### Results for tin-doped crystals: distance to the site's neighbours, density of states near the Fermi level and substitution energy

The table lists distance to the site's neighbours, density of states near the Fermi level and substitution energy for 10 tin-doped crystals, calculated with r2SCAN in VASP.

| crystal | crystal structure | defect | mean distance to neighbours (Å) | DOS within 0.4 eV of the Fermi level (states/eV per atom) | substitution energy (eV) |
|---|---|---|---|---|---|
| Rh | fcc | Sn-doped, cell of 27 atoms | 2.73 | 1.37 | -0.57 |
| In2Pt8As | P4/mmm | Sn-doped, cell of 44 atoms | 2.85 | 0.41 | 0.15 |
| MgCuSi | P-62m | Sn-doped, cell of 27 atoms | 2.76 | 0.37 | 0.17 |
| PdAs2 | Pa-3 | Sn-doped, cell of 24 atoms | 2.61 | 0.28 | 0.59 |
| TiPdGe | P-62m | Sn-doped, cell of 27 atoms | 2.70 | 0.59 | 0.83 |
| Nb4Al3 | P6/mmm | Sn-doped, cell of 28 atoms | 2.87 | 0.76 | 1.14 |
| AlRu | CsCl type | Sn-doped, cell of 32 atoms | 2.77 | 0.59 | 1.21 |
| CoNi3Si8 | I4/mmm | Sn-doped, cell of 24 atoms | 2.45 | 0.18 | 1.61 |
| NbAlRu2 | Heusler | Sn-doped, cell of 32 atoms | 2.72 | 0.33 | 1.76 |
| Zr3NbC4 | R-3m | Sn-doped, cell of 32 atoms | 2.34 | 0.20 | 5.37 |

The density of states near the Fermi level is highest for Sn-doped Rh, at 1.37 states/eV per atom, and lowest for Sn-doped CoNi3Si8, at 0.18 states/eV per atom. Crystals with a higher density of states near the Fermi level tend to have a larger distance to the site's neighbours as well. Compare Sn-doped Rh with Sn-doped In2Pt8As: the density of states near the Fermi level of Sn-doped Rh is higher at 1.37 states/eV per atom (against 0.41 states/eV per atom), but its distance to the site's neighbours of 2.73 Å is smaller than the 2.85 Å of Sn-doped In2Pt8As.

The defect energies use the pure elements as the source and sink of atoms. The defects themselves are neutral.